Calculated values of volume per atom, formation energy and net spin moment per atom are given for 12 crystals of three elements. All calculations were carried out in VASP at the PBE level.

```json
[
  {"crystal": "RbIn9Fe2", "structure": "Cmmm", "volume per atom (Å³)": 25.1, "formation energy (eV/atom)": 0.01, "net moment per atom (μB)": 0.00},
  {"crystal": "La5MnPb3", "structure": "P6_3/mcm", "volume per atom (Å³)": 32.4, "formation energy (eV/atom)": -0.37, "net moment per atom (μB)": 0.27},
  {"crystal": "Rb2NiAs2", "structure": "Cmcm", "volume per atom (Å³)": 29.9, "formation energy (eV/atom)": -0.40, "net moment per atom (μB)": 0.00},
  {"crystal": "Lu6InCo2", "structure": "Immm", "volume per atom (Å³)": 23.4, "formation energy (eV/atom)": -0.31, "net moment per atom (μB)": 0.00},
  {"crystal": "Mn3Co4Ge4", "structure": "Immm", "volume per atom (Å³)": 13.5, "formation energy (eV/atom)": -0.09, "net moment per atom (μB)": 1.06},
  {"crystal": "GdInPb", "structure": "P6_3/mmc", "volume per atom (Å³)": 28.7, "formation energy (eV/atom)": -0.29, "net moment per atom (μB)": 2.38},
  {"crystal": "Sc5Mn4Si6", "structure": "Immm", "volume per atom (Å³)": 16.1, "formation energy (eV/atom)": -0.63, "net moment per atom (μB)": 0.59},
  {"crystal": "Zr4Cd5Co2", "structure": "P2/m", "volume per atom (Å³)": 20.4, "formation energy (eV/atom)": -0.22, "net moment per atom (μB)": 0.00},
  {"crystal": "Ba2Ga3Co", "structure": "Fmmm", "volume per atom (Å³)": 27.7, "formation energy (eV/atom)": -0.22, "net moment per atom (μB)": 0.14},
  {"crystal": "Ni12AsP2", "structure": "Pm", "volume per atom (Å³)": 11.4, "formation energy (eV/atom)": -0.21, "net moment per atom (μB)": 0.00},
  {"crystal": "Co2Cu2Si", "structure": "Ccc2", "volume per atom (Å³)": 12.1, "formation energy (eV/atom)": 0.04, "net moment per atom (μB)": 0.43},
  {"crystal": "Hf3Co3Sb4", "structure": "I-43d", "volume per atom (Å³)": 18.8, "formation energy (eV/atom)": -0.45, "net moment per atom (μB)": 0.02}
]
```

When the crystals are ordered by volume per atom, the values of the net spin moment per atom show no clear trend.